**Crystals of space group P4/mmm that contain gold and their calculated elastic constant C13, elastic constant C44 and transverse speed of sound**

The table below gives the elastic constant C13, elastic constant C44 and transverse speed of sound of 14 crystals of space group P4/mmm that contain gold, as calculated with PET-OMat-S in UPET 0.3.1. The values of mean atomic mass are taken from the formula of each crystal and were not calculated.

| crystal | mean atomic mass (u) | C13 (GPa) | C44 (GPa) | transverse speed of sound (km/s) |
|---|---|---|---|---|
| K2FeAuH6 | 34 | 16.59 | 19.78 | 2.37 |
| MnZn2Au | 96 | 88.18 | 52.35 | 1.88 |
| La2ZnAu | 135 | 40.26 | 21.51 | 1.52 |
| Ti2AuPt | 122 | 123.71 | 89.76 | 2.26 |
| AuPd2Sn | 132 | 126.81 | 46.67 | 1.52 |
| FeNiAu2 | 127 | 140.50 | 75.57 | 1.57 |
| InAu2Pd | 154 | 109.69 | 33.81 | 1.35 |
| InNiAu2 | 142 | 115.16 | 39.37 | 1.43 |
| In4NiAu | 119 | 44.71 | 28.68 | 1.74 |
| In4AuPd | 127 | 42.51 | 28.30 | 1.67 |
| La2CuAu | 135 | 41.60 | 17.65 | 1.53 |
| VZn2Au | 95 | 105.55 | 55.22 | 1.96 |
| InCuAu2 | 143 | 95.55 | 29.48 | 1.19 |
| InAuPd2 | 131 | 116.15 | 63.74 | 1.94 |

At the upper end of the range in transverse speed of sound stands K2FeAuH6, with 2.37 km/s. At the lower end stands InCuAu2, with 1.19 km/s. Taken as a whole, the table shows a lower transverse speed of sound for crystals whose mean atomic mass is higher. The tendency does not hold for Ti2AuPt and MnZn2Au. With a mean atomic mass of 122 u, Ti2AuPt lies above MnZn2Au at 96 u, yet the transverse speed of sound of Ti2AuPt is higher, with 2.26 km/s against 1.88 km/s.